### Surface energy, work function and mean nearest-neighbour distance of films with (110) faces: calculated values

The table lists 8 films with (110) faces together with their surface energy, work function and mean nearest-neighbour distance. All values were calculated with vdW-DF-cx in SIESTA 5.4.2.

| crystal | crystal structure | film | surface energy (J/m²) | work function (eV) | mean nearest-neighbour distance (Å) |
|---|---|---|---|---|---|
| Co3Ni(110) | P4/mmm | 5.2 Å | 3.4 | 4.483 | 2.42 |
| PtRu(110) | P4/mmm | 11.4 Å | 3.1 | 5.176 | 2.66 |
| V2MnCo(110) | P4/mmm | 4.0 Å | 3.0 | 4.317 | 2.31 |
| HfRu(110) | CsCl type | 13.6 Å | 2.8 | 4.035 | 2.73 |
| NiPt(110) | P4/mmm | 13.3 Å | 2.8 | 5.144 | 2.59 |
| Al(110) | fcc | 14.2 Å | 1.3 | 3.906 | 2.83 |
| YBi(110) | rock salt | 11.0 Å | 1.2 | 3.636 | 3.08 |
| Si2Sn(110) | I4/mmm | 9.4 Å | 0.8 | 4.287 | 2.67 |

- A tendency appears when we sort by the work function. As the work function becomes larger, the mean nearest-neighbour distance mostly becomes smaller.
- An example against the trend is PtRu(110) compared with V2MnCo(110). With 5.176 eV against 4.317 eV, PtRu(110) has the larger work function. Its mean nearest-neighbour distance, however, is larger: 2.66 Å against 2.31 Å.
- The largest mean nearest-neighbour distance in the table belongs to YBi(110), at 3.08 Å. The smallest belongs to V2MnCo(110), at 2.31 Å.